# Aluminium-doped crystals: calculated maximum gap near the Fermi level, substitution energy and distance to the site's neighbours

Below are maximum gap near the Fermi level, substitution energy and distance to the site's neighbours for 8 aluminium-doped crystals. All numbers come from PBEsol calculations run in VASP.

```
crystal    crystal structure                      defect  max. gap near the Fermi level (eV)  substitution energy (eV)  mean distance to neighbours (Å)
SiO2                      P1  Al-doped, cell of 24 atoms                                 5.5                      2.64                             1.74
SnSiO4                C222_1  Al-doped, cell of 24 atoms                                 3.0                     -1.94                             1.75
Zn2SiSnO6             P2_1/c  Al-doped, cell of 40 atoms                                 2.2                      1.30                             1.90
SiC                   P6_3mc  Al-doped, cell of 32 atoms                                 1.9                      1.79                             1.98
La3BePS4               P-43m  Al-doped, cell of 36 atoms                                 1.5                      0.79                             2.22
NaMnCl3                  R-3  Al-doped, cell of 30 atoms                                 1.7                      0.11                             2.37
Mg3ZnS4                P-6m2  Al-doped, cell of 32 atoms                                 1.6                      0.26                             2.44
Sn4Se3S5                 R3m  Al-doped, cell of 24 atoms                                 0.3                     -0.58                             2.52
```

Crystals with a larger distance to the site's neighbours mostly have a smaller maximum gap near the Fermi level, though not in every case. Not every pair fits. Al-doped NaMnCl3 has 2.37 Å for the distance to the site's neighbours and Al-doped La3BePS4 has 2.22 Å, but the maximum gap near the Fermi level of Al-doped NaMnCl3 (1.7 eV) is larger than that of Al-doped La3BePS4 (1.5 eV). The defects are neutral. Their energies are for atoms exchanged with the pure elements.